### Films that contain oxygen compared by band gap and ionisation energy

This brief covers 12 films that contain oxygen. For each, it gives band gap and ionisation energy. The values come from LDA calculations run in GPAW. These calculations start from structures relaxed with PBEsol.

| crystal | crystal structure | film | band gap (eV) | ionisation energy (eV) |
|---|---|---|---|---|
| NaHO(010) | P2_1/m | 8.4 Å | 2.7 | 4.47 |
| AgBiO2(010) | C2/m | 5.3 Å | 1.3 | 5.08 |
| BaTa2O6(100) | Pbam | 9.1 Å | 2.7 | 6.15 |
| CdO(11-20) | wurtzite | 5.5 Å | 0.8 | 6.17 |
| LiGaO2(001) | P4_12_12 | 4.8 Å | 2.5 | 6.34 |
| SiGeN2O(010) | Cc | 8.5 Å | 2.4 | 6.69 |
| Y2O3(0001) | P-3m1 | 11.6 Å | 4.2 | 6.71 |
| Ga2O3(001) | C2/m | 11.3 Å | 1.1 | 7.13 |
| GeSnO4(001) | P2_1/c | 5.1 Å | 0.9 | 7.54 |
| SiGeO4(001) | P2_1 | 21.1 Å | 2.8 | 8.07 |
| SnO2(100) | P4_2/mnm | 7.2 Å | 1.5 | 8.10 |
| GeO2(0001) | P3_121 | 7.6 Å | 2.7 | 8.51 |

At the top of the band gap range is Y2O3(0001), with 4.2 eV. At the bottom is CdO(11-20), with 0.8 eV. No clear trend links the band gap to the ionisation energy here.